### Summary of computed band gap, Grüneisen parameter, heat capacity at 300 K and linear thermal expansion coefficient at 300 K for crystals that contain calcium

The table lists the band gap, Grüneisen parameter, heat capacity at 300 K and linear thermal expansion coefficient at 300 K of 8 crystals that contain calcium, calculated with PBEsol in Quantum ESPRESSO 7.5.

```
crystal                band gap (eV)  Grüneisen parameter at 300 K  isobaric heat capacity at 300 K (J/(K·mol of atoms))  linear thermal expansion at 300 K (×10⁻⁶/K)
CaZn5 (P6/mmm)                   0.0                          1.87                                                  25.0                                         20.1
CaPb3 (Cu3Au type)               0.0                          1.90                                                  25.7                                         20.8
CaLa (P4/mmm)                    0.0                          0.46                                                  25.7                                          7.3
CaAl2Si2 (P-3m1)                 0.0                          1.18                                                  22.4                                         11.0
CaMgGe (half-Heusler)            0.7                          1.31                                                  23.9                                         15.2
SrCaS2 (P4/mmm)                  2.2                          1.52                                                  23.8                                         14.1
CaH2 (Pnma)                      2.8                          1.15                                                  12.9                                         14.3
Ca2MgC3N6 (C2/m)                 3.6                          1.08                                                  17.0                                         10.1
```

In most cases, a higher heat capacity at 300 K was accompanied by a smaller band gap. The trend was broken by CaMgGe and CaAl2Si2: although the heat capacity at 300 K was higher for CaMgGe (23.9 J/(K·mol of atoms)) than for CaAl2Si2 (22.4 J/(K·mol of atoms)), the band gap of CaMgGe was larger, at 0.7 eV against 0.0 eV. A similar heat capacity at 300 K did not imply a similar band gap: CaMgGe (23.9 J/(K·mol of atoms)) and SrCaS2 (23.8 J/(K·mol of atoms)) had values of band gap of 0.7 eV and 2.2 eV, respectively.